## Formation energies of crystals of space group Cm

The table below lists the formation energies of 12 crystals of space group Cm, calculated with PBEsol in GPAW. The mean atomic mass is given by the formula alone, so it is not a calculated result.

\begin{tabular}{lrr}
\hline
crystal & mean atomic mass (u) & formation energy (eV/atom) \\
\hline
Fe2Co3Ni6Ru & 62 & 0.0531 \\
Hf4TeSe7 & 116 & -1.2596 \\
In4Sb3As & 112 & -0.1049 \\
Hf3Si4Ge7 & 83 & -0.0469 \\
GaSn11 & 115 & -0.0193 \\
ZrHfInTlO6 & 68 & -2.2868 \\
Ca2Si2As2PBr3 & 56 & -0.7050 \\
TiVW2O8 & 50 & -2.3045 \\
Ge7Sn & 78 & 0.0440 \\
MgZn4O5 & 37 & -1.6937 \\
CdPbS2 & 96 & -0.4616 \\
Si4Ge3SnC2 & 47 & 0.2078 \\
\hline
\end{tabular}

The formation energy does not follow the mean atomic mass in any obvious pattern here. For the 3 crystals that contain oxygen, the average formation energy is −2.0950 eV/atom. For all the others it is −0.2547 eV/atom.